Listed here are 11 films with (010) faces that contain arsenic with their electron affinity, mean nearest-neighbour distance, band gap and surface energy, all calculated at the PBEsol level using the unnamed plane-wave code.

```
crystal            crystal structure    film  electron affinity (eV)  mean nearest-neighbour distance (Å)  band gap (eV)  surface energy (J/m²)
GaIn2AsP2(010)                    Cc   6.2 Å                   4.807                                 2.42          0.420                    0.7
FeAsSe(010)                   P2_1/c   5.8 Å                   4.650                                 2.27          0.180                    1.3
In5Sb2AsP2(010)                   Cm   6.5 Å                   4.573                                 2.61          0.327                    0.6
AlGaAsP(010)                      Cm  11.8 Å                   4.368                                 2.37          0.958                    0.8
Al3SbAsP(010)                     Cm   8.2 Å                   4.348                                 2.41          0.988                    0.7
Ga4SbAsP2(010)                    Cm  10.0 Å                   4.316                                 2.39          0.660                    0.7
ZnSnAsP(010)                      Cc   4.1 Å                   4.283                                 2.38          0.924                    0.6
Ga3In3Sb2As4(010)                 Cm  12.8 Å                   4.085                                 2.54          0.505                    0.6
Al3InAs4(010)                     Cm   8.2 Å                   3.859                                 2.45          1.548                    0.6
Al4GaAs5(010)                     Cm   4.0 Å                   3.795                                 2.39          1.781                    0.6
Ga5SbAs4(010)                     Cm   4.1 Å                   3.759                                 2.42          1.367                    0.5
```

Crystals with a larger electron affinity tend to have a smaller band gap. The tendency does not hold for AlGaAsP(010) against Ga3In3Sb2As4(010): the electron affinity is larger for AlGaAsP(010) (4.368 eV against 4.085 eV), whereas its band gap is larger (0.958 eV against 0.505 eV). The largest electron affinity belongs to GaIn2AsP2(010) (4.807 eV), the smallest electron affinity to Ga5SbAs4(010) (3.759 eV).